The following table contains the calculated Fermi velocity, lattice parameter a and density for 13 crystals of space group P4mm. All values were obtained with LDA in SIESTA 5.4.2.

| crystal | mean Fermi velocity (×10⁵ m/s) | a (Å) | density (g/cm³) |
|---|---|---|---|
| CdCoIrSi | 3.7 | 2.8146 | 12.3 |
| AlCoCuW | 3.6 | 2.7672 | 11.3 |
| CoPdSiGe | 3.3 | 3.2093 | 8.5 |
| CoNiSiGe | 3.5 | 3.1222 | 7.8 |
| TiAlAg2 | 3.9 | 2.8543 | 7.7 |
| Ti2CuAg | 3.9 | 3.1063 | 7.6 |
| ScNbMnCo | 2.9 | 3.0268 | 7.5 |
| Fe2TeSe | 2.6 | 3.5039 | 7.2 |
| ScZrMnCo | 2.5 | 3.0970 | 7.0 |
| ScVMnCo | 2.5 | 2.8975 | 6.9 |
| Cu2TeS | 4.7 | 3.6309 | 6.7 |
| ZnAlCd | 10.9 | 2.8617 | 6.6 |
| GaInO2 | 3.2 | 3.6705 | 6.2 |

For the 3 crystals that contain aluminium, the Fermi velocity averaged 6.1 ×10⁵ m/s. The other crystals averaged 3.3 ×10⁵ m/s. The data gave no indication that the Fermi velocity and the lattice parameter a were related.